Volume per atom and density of crystals that contain barium

For 9 crystals that contain barium I calculated volume per atom and density with CHGNet 0.3.0+D3(BJ). The runs were done in the chgnet package, and the results are in the table. Mean atomic mass comes from the formula alone, not from the calculations.

```
crystal    structure  volume per atom (Å³)  mean atomic mass (u)  density (g/cm³)
Ba3In2O6      I4/mmm                17.661                    67              6.3
Ba2LaRuO6        R-3                15.828                    61              6.4
BaO        NiAs type                21.070                    77              6.0
BaCuSb      P6_3/mmc                27.996                   108              6.4
Ba2SnO4       I4/mmm                16.689                    65              6.5
BaTiO3          P4mm                13.109                    47              5.9
Ba2YGaTe5     Cmc2_1                33.996                   119              5.8
Ba2TiSnO6      Fm-3m                13.625                    54              6.5
BaSrTi2O6     P4/mmm                12.447                    42              5.6
```

The order by mean atomic mass and the order by volume per atom are identical for every entry.